Table of net spin moments per atom: crystals of two elements

The following table gives net spin moments per atom for 12 crystals of two elements. These are calculated values, obtained with GPAW 26.7.0 at the r2SCAN level. All structures were first relaxed at the PBE level. Mean atomic mass is included for reference. It is set by the formula and is not a calculated quantity.

| crystal | mean atomic mass (u) | net moment per atom (μB) |
|---|---|---|
| VAu4 (I4/m) | 167.76 | 0.4 |
| FePt (CsCl type) | 125.46 | 1.8 |
| MnCd (CsCl type) | 83.67 | 0.0 |
| NiAg (R-3m) | 83.28 | 0.3 |
| FePd (CsCl type) | 81.13 | 1.8 |
| Co7W (Pmm2) | 74.55 | 1.4 |
| ZrV (CsCl type) | 71.08 | 1.4 |
| FeSe (NiAs type) | 67.41 | 1.5 |
| MnGa (CsCl type) | 62.33 | 0.0 |
| FeNi (CsCl type) | 57.27 | 1.9 |
| ScNi5 (P6/mmm) | 56.40 | 0.3 |
| V3Ga (Pm-3n) | 55.64 | 0.5 |

Splitting the table, the 4 crystals that contain iron give a mean net spin moment per atom of 1.8 μB and the others 0.5 μB. In this table there is no clear relationship between net spin moment per atom and mean atomic mass.